I used Quantum ESPRESSO with WC to calculate the density and mean nearest-neighbour distance of the 10 crystals with the rock-salt structure in this table. The mean atomic mass in the table is not a calculated result. It follows from the formula.

| crystal | density (g/cm³) | mean atomic mass (u) | mean nearest-neighbour distance (Å) |
|---|---|---|---|
| AlN | 4.08 | 20 | 2.028 |
| TiC | 5.00 | 30 | 2.150 |
| FeN | 7.32 | 35 | 1.994 |
| KCl | 2.01 | 37 | 3.133 |
| SrO | 5.11 | 52 | 2.563 |
| CdS | 6.05 | 72 | 2.706 |
| LaN | 6.98 | 76 | 2.630 |
| SnAs | 6.91 | 97 | 2.855 |
| LaSe | 6.60 | 109 | 3.014 |
| InTe | 6.86 | 121 | 3.084 |

Of all entries, KCl comes out with the largest mean nearest-neighbour distance (3.133 Å). The smallest mean nearest-neighbour distance is that of FeN, at 1.994 Å. On the whole, the mean atomic mass is higher where the mean nearest-neighbour distance is larger. One pair that does not fit is KCl (mean nearest-neighbour distance 3.133 Å, mean atomic mass 37 u) and LaN (mean nearest-neighbour distance 2.630 Å, mean atomic mass 76 u). The mean nearest-neighbour distance of KCl is larger, and still its mean atomic mass is lower.